This table collects calculated formation energy, volume per atom and density of states near the Fermi level for 8 crystals of space group P-3m1, obtained with PBEsol in SIESTA.

| crystal | formation energy (eV/atom) | volume per atom (Å³) | DOS within 0.2 eV of the Fermi level (states/eV per atom) |
|---|---|---|---|
| In3Ni2 | -0.13 | 17.5 | 0.337 |
| Ta2CrC3 | -0.44 | 10.2 | 0.371 |
| Nb2CN | -1.09 | 10.8 | 0.428 |
| Co2RuSi6 | -0.46 | 13.4 | 0.357 |
| SrAl2H2 | -0.40 | 16.0 | 0.057 |
| YScTi2O6 | -3.37 | 11.9 | 0.469 |
| AuPtSn2 | -0.31 | 21.4 | 0.438 |
| NiCuSn2 | -0.10 | 17.6 | 0.399 |

The highest formation energy belongs to NiCuSn2, at -0.10 eV/atom, while YScTi2O6 has the lowest, at -3.37 eV/atom. Crystals with a larger volume per atom mostly have a higher formation energy as well. Compared with Ta2CrC3, YScTi2O6 has a larger volume per atom (11.9 Å³ against 10.2 Å³) but a lower formation energy (-3.37 eV/atom against -0.44 eV/atom), which runs against the trend.